# Crystals of space group I-4: band gap, formation energy, volume per atom and density

The table below lists the band gap, formation energy, volume per atom and density of 20 crystals of space group I-4. I calculated all values with r2SCAN in GPAW.

```json
[
  {"crystal": "HfTiV4H8", "band gap (eV)": 0.00, "formation energy (eV/atom)": -0.330, "volume per atom (Å³)": 7.8, "density (g/cm³)": 6.63},
  {"crystal": "Ga4InN5", "band gap (eV)": 1.56, "formation energy (eV/atom)": -0.482, "volume per atom (Å³)": 12.4, "density (g/cm³)": 6.23},
  {"crystal": "AlPO4", "band gap (eV)": 6.52, "formation energy (eV/atom)": -2.780, "volume per atom (Å³)": 15.3, "density (g/cm³)": 2.20},
  {"crystal": "Si4Ge5Sn", "band gap (eV)": 0.78, "formation energy (eV/atom)": 0.037, "volume per atom (Å³)": 22.7, "density (g/cm³)": 4.35},
  {"crystal": "Al2HgS4", "band gap (eV)": 2.54, "formation energy (eV/atom)": -1.022, "volume per atom (Å³)": 22.9, "density (g/cm³)": 3.97},
  {"crystal": "Ga2CuAuSe4", "band gap (eV)": 0.15, "formation energy (eV/atom)": -0.480, "volume per atom (Å³)": 23.3, "density (g/cm³)": 6.38},
  {"crystal": "Cu2HgSnSe4", "band gap (eV)": 0.00, "formation energy (eV/atom)": -0.338, "volume per atom (Å³)": 24.8, "density (g/cm³)": 6.38},
  {"crystal": "AlCdCuHgSe4", "band gap (eV)": 0.46, "formation energy (eV/atom)": -0.637, "volume per atom (Å³)": 25.2, "density (g/cm³)": 5.93},
  {"crystal": "In2CdS4", "band gap (eV)": 1.99, "formation energy (eV/atom)": -0.796, "volume per atom (Å³)": 26.0, "density (g/cm³)": 4.28},
  {"crystal": "Cd2SnPbP4", "band gap (eV)": 0.24, "formation energy (eV/atom)": -0.097, "volume per atom (Å³)": 26.2, "density (g/cm³)": 5.35},
  {"crystal": "ZnCdSnPbAs4", "band gap (eV)": 0.00, "formation energy (eV/atom)": -0.167, "volume per atom (Å³)": 27.4, "density (g/cm³)": 6.08},
  {"crystal": "ZnCdPb2As4", "band gap (eV)": 0.00, "formation energy (eV/atom)": -0.108, "volume per atom (Å³)": 28.1, "density (g/cm³)": 6.58},
  {"crystal": "MgHgPb2As4", "band gap (eV)": 0.00, "formation energy (eV/atom)": -0.113, "volume per atom (Å³)": 29.6, "density (g/cm³)": 6.57},
  {"crystal": "ZnAu2GeTe4", "band gap (eV)": 0.00, "formation energy (eV/atom)": -0.172, "volume per atom (Å³)": 29.8, "density (g/cm³)": 7.27},
  {"crystal": "TiSnSe4", "band gap (eV)": 0.83, "formation energy (eV/atom)": -0.710, "volume per atom (Å³)": 30.2, "density (g/cm³)": 4.43},
  {"crystal": "CaCu2GeTe4", "band gap (eV)": 0.23, "formation energy (eV/atom)": -0.422, "volume per atom (Å³)": 30.7, "density (g/cm³)": 5.07},
  {"crystal": "CuAgHgSnTe4", "band gap (eV)": 0.00, "formation energy (eV/atom)": -0.199, "volume per atom (Å³)": 32.0, "density (g/cm³)": 6.50},
  {"crystal": "NaAl2AgTe4", "band gap (eV)": 2.02, "formation energy (eV/atom)": -0.618, "volume per atom (Å³)": 32.4, "density (g/cm³)": 4.46},
  {"crystal": "TiAlAgTe4", "band gap (eV)": 0.87, "formation energy (eV/atom)": -0.479, "volume per atom (Å³)": 32.9, "density (g/cm³)": 5.00},
  {"crystal": "ZnIn2Te4", "band gap (eV)": 1.36, "formation energy (eV/atom)": -0.507, "volume per atom (Å³)": 34.0, "density (g/cm³)": 5.62}
]
```

Of all entries, Si4Ge5Sn has the highest formation energy, at 0.037 eV/atom, and AlPO4 the lowest, at -2.780 eV/atom. I see a tendency for band gap and formation energy to move in opposite directions, with some exceptions. Not every pair fits. The formation energy of Si4Ge5Sn is higher than that of Cu2HgSnSe4 (0.037 eV/atom against -0.338 eV/atom), although the band gap of Si4Ge5Sn is larger (0.78 eV against 0.00 eV). The 5 crystals that contain aluminium have a mean formation energy of -1.107 eV/atom. For the others the mean is -0.326 eV/atom.